# On the density of states near the Fermi level, work function, surface energy and mean nearest-neighbour distance of films that contain silicon

This table collects calculated values of density of states near the Fermi level, work function, surface energy and mean nearest-neighbour distance for 6 films that contain silicon. The calculations used WC as implemented in SIESTA 5.4.2.

```
crystal	crystal structure	film	DOS within 0.2 eV of the Fermi level (states/eV per atom)	work function (eV)	surface energy (J/m²)	mean nearest-neighbour distance (Å)
CoNiSi2(010)	Pmn2_1	5.1 Å	1.019	4.89	2.93	2.2792
TiPdSi2(010)	P2_1/m	3.5 Å	0.812	4.49	1.63	2.4740
TiSi(100)	Cmmm	10.9 Å	0.643	3.65	1.83	2.6140
ZrCuSiP(100)	P4/nmm	3.6 Å	0.402	4.53	1.92	2.3908
PdPtSiGe(100)	Pmn2_1	7.2 Å	0.389	4.66	1.60	2.4200
Si3C(11-20)	R3m	6.6 Å	0.329	4.71	1.18	2.0009
```

Crystals with a higher surface energy tend to have a higher density of states near the Fermi level as well. One exception is ZrCuSiP(100). Its surface energy of 1.92 J/m² exceeds the 1.63 J/m² of TiPdSi2(010), but its density of states near the Fermi level (0.402 states/eV per atom) is lower than that of TiPdSi2(010) (0.812 states/eV per atom).